### Table of mean nearest-neighbour distance and Fermi velocity for crystals that contain oxygen

I calculated the mean nearest-neighbour distance and Fermi velocity of 9 crystals that contain oxygen with WC, using SIESTA 5.4.2, and collected the results in the table below.

| crystal | structure | mean nearest-neighbour distance (Å) | mean Fermi velocity (×10⁵ m/s) |
|---|---|---|---|
| ReO3 | ReO3 type | 1.8805 | 8.763 |
| InAuO | P4/mmm | 2.3470 | 6.293 |
| CuAuO2 | R-3m | 1.8902 | 3.339 |
| CdO | rock salt | 2.3532 | 2.312 |
| CsGaSeO | Pmm2 | 2.2978 | 3.379 |
| RbO | zinc blende | 2.6866 | 0.690 |
| TiCuO2 | R-3m | 1.9102 | 3.051 |
| NiPdO2 | R-3m | 1.9384 | 3.114 |
| RbO | rock salt | 2.7965 | 1.438 |

Of all the crystals here, ReO3 has the highest Fermi velocity (8.763 ×10⁵ m/s) and RbO (zinc blende) the lowest Fermi velocity (0.690 ×10⁵ m/s). Crystals with a higher Fermi velocity mostly have a smaller mean nearest-neighbour distance.

Compare InAuO with TiCuO2. With 6.293 ×10⁵ m/s against 3.051 ×10⁵ m/s, InAuO has a higher Fermi velocity, yet its mean nearest-neighbour distance of 2.3470 Å is larger than the 1.9102 Å of TiCuO2. CuAuO2 and CsGaSeO have nearly the same Fermi velocity (3.339 ×10⁵ m/s and 3.379 ×10⁵ m/s), but clearly different mean nearest-neighbour distance: 1.8902 Å against 2.2978 Å.